We look at 10 crystals of space group P-31m in this table. The formation energy, Poisson's ratio, transverse speed of sound and mean nearest-neighbour distance were calculated with PET-OMat-S, using UPET.

| crystal | formation energy (eV/atom) | Poisson's ratio | transverse speed of sound (km/s) | mean nearest-neighbour distance (Å) |
|---|---|---|---|---|
| Zr10CuAuSn6 | -0.59 | 0.261 | 2.75 | 2.8788 |
| Zr10Ge7 | -0.82 | 0.260 | 3.06 | 2.7537 |
| CdPb2Cl6 | -1.28 | 0.349 | 1.55 | 2.7469 |
| CuAuSn2 | -0.12 | 0.288 | 1.90 | 2.7373 |
| Pd2Ir7 | 0.08 | 0.283 | 2.72 | 2.7085 |
| Mn2Ir7 | -0.10 | 0.205 | 2.98 | 2.6568 |
| Fe2Ir7 | -0.02 | 0.021 | 2.98 | 2.6559 |
| FeCo8Ni3 | 0.01 | 0.254 | 3.22 | 2.4804 |
| Al6CoNi2 | -0.27 | 0.332 | 3.10 | 2.4634 |
| Al6Co2Ni | -0.24 | 0.318 | 3.23 | 2.4604 |

The mean nearest-neighbour distance and the transverse speed of sound mostly move in opposite directions here. Where the mean nearest-neighbour distance is larger, the transverse speed of sound is usually lower. Zr10Ge7 and Pd2Ir7 break the pattern. Zr10Ge7 has the larger mean nearest-neighbour distance, at 2.7537 Å against 2.7085 Å. Its transverse speed of sound, 3.06 km/s, is higher than the 2.72 km/s of Pd2Ir7. Zr10Ge7 and CuAuSn2 have nearly the same mean nearest-neighbour distance, 2.7537 Å and 2.7373 Å. Their transverse speed of sound differs clearly: 3.06 km/s against 1.90 km/s.